# Table of electron affinity, ionisation energy and band gap for sheets that contain iodine

Calculated values of electron affinity, ionisation energy and band gap are given for 9 sheets that contain iodine. All calculations were carried out in VASP at the HSE06 level. These calculations were performed on structures that had already been relaxed at the PBE+D3(BJ) level.

| crystal | form | electron affinity (eV) | ionisation energy (eV) | band gap (eV) |
|---|---|---|---|---|
| NbIBrO | 2 layers | 4.22 | 6.041 | 1.822 |
| SbI3 | 3 layers | 3.83 | 6.453 | 2.620 |
| BiSbI6 | single layer | 3.77 | 6.691 | 2.917 |
| AgI | 3 layers | 3.61 | 6.143 | 2.531 |
| CdI2 | single layer | 3.52 | 6.960 | 3.442 |
| CuI | 3 layers | 2.59 | 5.583 | 2.995 |
| MgI2 | turned 180°, I over I | 2.53 | 7.002 | 4.469 |
| LaIO | 2 layers | 2.48 | 7.149 | 4.669 |
| SrIF | single layer | 1.75 | 7.434 | 5.684 |

Of all entries, NbIBrO has the largest electron affinity, at 4.22 eV, and SrIF the smallest, at 1.75 eV. A tendency is seen for the electron affinity to be smaller where the band gap is larger. Against this tendency, the electron affinity of SbI3 (3.83 eV) is larger than that of AgI (3.61 eV), even though the band gap of SbI3 (2.620 eV) is larger than that of AgI (2.531 eV).